# Table: maximum zone-centre phonon frequency without LO shift, minimum optical phonon frequency, formation energy and volume per atom of crystals that contain caesium

Calculated maximum zone-centre phonon frequency without LO shift, minimum optical phonon frequency, formation energy and volume per atom for 8 crystals that contain caesium are tabulated here. Method: PET-OMAD-S, program: UPET 0.3.1.

```
crystal     structure  max. phonon at Γ, no LO shift (cm⁻¹)  min. optical phonon at Γ (cm⁻¹)  formation energy (eV/atom)  volume per atom (Å³)
Cs2SnI6         Fm-3m                                159.87                               14                       -1.08                 42.62
CsN2           I4/mmm                               1927.46                              135                       -0.24                 25.39
Cs2AuPBr6      P4/mmm                                215.77                              -74                       -0.98                 30.53
CsAgPb2Br6     P4/mmm                                178.60                              -73                       -0.84                 38.75
Cs3I2Br        P4/mmm                                 85.62                               26                       -1.73                 43.00
CsYSe2           R-3m                                207.11                               63                       -1.76                 31.15
Cs3LuBr6        Fm-3m                                161.42                              -51                       -1.81                 43.58
CsKMgS2         P-4m2                                277.22                               44                       -0.88                 29.64
```

Of all entries, Cs3LuBr6 has the largest volume per atom at 43.58 Å³, while CsN2 has the smallest at 25.39 Å³. Crystals with a larger volume per atom mostly have a lower maximum zone-centre phonon frequency without LO shift. The comparison between Cs3LuBr6 and Cs2SnI6 breaks the pattern. The volume per atom is 43.58 Å³ for Cs3LuBr6 and 42.62 Å³ for Cs2SnI6, but the maximum zone-centre phonon frequency without LO shift of Cs3LuBr6, 161.42 cm⁻¹, is higher than the 159.87 cm⁻¹ found for Cs2SnI6.

Where the table gives a negative frequency, the mode is imaginary. This form of the structure is thus not stable.